Calculated minimum direct gap and volume per atom of crystals of space group R-3m

The minimum direct gap and volume per atom given below for 13 crystals of space group R-3m were obtained from PBEsol+D3(BJ) calculations performed with GPAW. We note that the mean atomic mass follows from the composition and was not computed.

| crystal | minimum direct gap (eV) | volume per atom (Å³) | mean atomic mass (u) |
|---|---|---|---|
| Na2BrCl | 4.35 | 22.572 | 40.33 |
| GaS | 1.49 | 20.669 | 50.89 |
| KLaS2 | 2.64 | 26.878 | 60.53 |
| CsICl2 | 2.38 | 31.651 | 82.68 |
| GaCuO2 | 1.60 | 10.966 | 41.32 |
| Ca2IN | 2.28 | 21.238 | 55.27 |
| CdPbS2 | 1.04 | 21.687 | 95.93 |
| B6Bi | 1.20 | 10.395 | 39.12 |
| B6Sb | 2.55 | 9.986 | 26.66 |
| NaInSe2 | 1.30 | 22.533 | 73.94 |
| NaInF4 | 4.45 | 12.444 | 35.63 |
| NaHF2 | 7.18 | 11.619 | 15.50 |
| B6P | 2.42 | 8.518 | 13.69 |

Crystals with a larger volume per atom generally also have a higher mean atomic mass, although the trend is not without exceptions. The trend does not hold for Na2BrCl and Ca2IN. The volume per atom is larger for Na2BrCl (22.572 Å³) than for Ca2IN (21.238 Å³), but the mean atomic mass of Na2BrCl, 40.33 u, is lower than the 55.27 u of Ca2IN. KLaS2 and CdPbS2 also run counter to the trend: although the volume per atom of KLaS2 is larger (26.878 Å³ compared with 21.687 Å³), its mean atomic mass, at 60.53 u, is lower than that of CdPbS2, at 95.93 u. A similar volume per atom does not imply a similar mean atomic mass: Na2BrCl and NaInSe2 have a volume per atom of 22.572 Å³ and 22.533 Å³ respectively, whereas their mean atomic masses are 40.33 u and 73.94 u.